Films that contain oxygen, ionisation energy and electron affinity from calculation

For 9 films that contain oxygen, ionisation energy and electron affinity were computed at the HISS+SOC level using the unnamed code and are summarized in the table. All structures had been relaxed with HSE06 prior to these calculations.

| crystal | crystal structure | film | ionisation energy (eV) | electron affinity (eV) |
|---|---|---|---|---|
| Ba3Lu2O6(101) | I4/mmm | 12.6 Å | 5.4 | 0.979 |
| Ba4P2O(110) | Cmce | 9.7 Å | 2.8 | 1.292 |
| HfO2(101) | P4_2/nmc | 11.7 Å | 8.4 | 1.640 |
| CaSnO3(10-11) | R-3 | 18.2 Å | 6.7 | 2.001 |
| InBiO3(11-20) | R3c | 11.7 Å | 7.3 | 3.275 |
| Ca2PtO4(100) | Pbam | 5.7 Å | 5.5 | 3.501 |
| ScZrTaO6(100) | P4_2nm | 7.2 Å | 9.4 | 3.571 |
| NbGaO4(001) | P2/c | 9.9 Å | 8.7 | 3.648 |
| BiVO4(100) | I4_1/amd | 7.3 Å | 8.7 | 4.049 |

The electron affinity ranges from 0.979 eV for Ba3Lu2O6(101) to 4.049 eV for BiVO4(100). The data show a general trend of electron affinity rising with ionisation energy.

Compared with Ca2PtO4(100), HfO2(101) has a higher ionisation energy (8.4 eV against 5.5 eV), while its electron affinity is smaller (1.640 eV against 3.501 eV). Ba3Lu2O6(101) and Ca2PtO4(100) have nearly equal ionisation energy (5.4 eV and 5.5 eV) but clearly different electron affinity (0.979 eV and 3.501 eV).